This table gives the density and mean nearest-neighbour distance for 15 crystals that contain germanium. The values come from calculations with MACE-MPA-0, done in MACE. The mean atomic mass follows directly from the formula. No calculation is needed for it.

| crystal | mean atomic mass (u) | density (g/cm³) | mean nearest-neighbour distance (Å) |
|---|---|---|---|
| GePb2Se3 (P3m1) | 120.7 | 7.285 | 2.998 |
| Li2AuGe (F-43m) | 70.9 | 7.697 | 2.708 |
| HfNbSi2Ge2 (C2) | 78.8 | 8.098 | 2.659 |
| SiGe2Sn (R3m) | 73.0 | 4.798 | 2.494 |
| SiGe2Sn (Pmm2) | 73.0 | 4.816 | 2.494 |
| CoNi2Ge6 (I4/mmm) | 68.0 | 7.176 | 2.471 |
| Os2Ge3 (P-4c2) | 119.7 | 12.636 | 2.438 |
| RhGe (P2_13) | 87.8 | 9.687 | 2.417 |
| Ni3Pd3Si2Ge (Pm) | 69.3 | 8.717 | 2.371 |
| Ni7PdSi4Ge4 (Pm) | 57.5 | 7.215 | 2.338 |
| Si6GeSn4C (Pc) | 60.7 | 4.491 | 2.273 |
| Si4GeSn2C (Cm) | 54.3 | 4.260 | 2.203 |
| ZrHfGe2O6 (Pmm2) | 51.1 | 5.879 | 2.075 |
| Hf4SiGeSn2O16 (Pmmm) | 54.5 | 7.749 | 1.957 |
| GaSiGeO6 (P2) | 29.6 | 2.952 | 1.683 |

As a tendency, the mean nearest-neighbour distance is larger in crystals whose mean atomic mass is higher. This does not hold for every pair. Os2Ge3 and Li2AuGe go against this tendency. The mean atomic mass of Os2Ge3 is higher, 119.7 u against 70.9 u. Yet its mean nearest-neighbour distance is smaller, 2.438 Å against 2.708 Å. At the top of the range in mean nearest-neighbour distance stands GePb2Se3, with 2.998 Å. At the bottom stands GaSiGeO6, with 1.683 Å.